Computed mean nearest-neighbour distance and density in crystals that contain lanthanum

Here we consider 10 crystals that contain lanthanum and report their mean nearest-neighbour distance and density, which were calculated at the PET-OMAD-S level with UPET. The mean atomic mass is not a result of the calculations but follows directly from the chemical formula.

```
crystal    structure  mean nearest-neighbour distance (Å)  mean atomic mass (u)  density (g/cm³)
LaAg3          Fm-3m                                 3.07                 115.6              8.6
LaLuAl2O6        R32                                 1.99                  46.4              7.3
La2Mn2I        P-6m2                                 2.81                 102.9              7.1
LiLaBi2O7      I-4m2                                 2.13                  61.4              6.7
LaY4N5          R-3m                                 2.45                  56.5              6.2
La3TeS2       I4/mmm                                 2.92                 101.4              6.1
LaScAs2       P4/mmm                                 2.91                  83.4              5.6
LiLaGe        P6_3mc                                 2.82                  72.8              5.4
LaYS3           P3m1                                 2.78                  64.8              4.4
LaNbS4        I4_1/a                                 2.39                  60.0              4.1
```

The mean atomic mass does not follow the density in any recognizable way across these crystals. Consider LaY4N5 and La3TeS2: their densities nearly coincide (6.2 g/cm³ and 6.1 g/cm³), whereas the mean atomic mass is 56.5 u for the former and 101.4 u for the latter.